# Calculated shear modulus, density and elastic constant C13 of crystals of four elements

Below are 10 crystals of four elements with their shear modulus, density and elastic constant C13, all calculated with MACE-MPA-0 using MACE 0.3.16.

| crystal | shear modulus (GPa) | density (g/cm³) | C13 (GPa) |
|---|---|---|---|
| Co3W3SiGe2 (P-6) | 89.5 | 12.80 | 195 |
| TiNbW3N5 (P3m1) | 181.5 | 12.64 | 233 |
| TaVMoC3 (P3m1) | 162.8 | 9.78 | 240 |
| TaNb2MoC3 (R3m) | 92.0 | 9.74 | 196 |
| NiPbBi2O6 (R3) | 38.8 | 9.10 | 57 |
| Zn2FeRu3Si2 (I4mm) | 79.1 | 8.73 | 135 |
| SrPtTeO6 (P312) | 40.9 | 6.30 | 51 |
| CsKNb2O6 (P4/mmm) | 100.6 | 5.39 | 80 |
| NaLiIn2O2 (P4/mmm) | 38.2 | 5.24 | 26 |
| TiZn2SiO6 (R3) | 104.5 | 5.20 | 114 |

Crystals with a higher shear modulus mostly have a higher elastic constant C13. Compare CsKNb2O6 and Co3W3SiGe2: CsKNb2O6 has the higher shear modulus (100.6 GPa, 89.5 GPa), but the lower elastic constant C13 (80 GPa, 195 GPa).

Likewise, TiZn2SiO6 has a higher shear modulus than TaNb2MoC3, 104.5 GPa compared with 92.0 GPa, and still its elastic constant C13 is lower, 114 GPa compared with 196 GPa. Of these, TiNbW3N5 has the highest shear modulus (181.5 GPa) and NaLiIn2O2 the lowest shear modulus (38.2 GPa).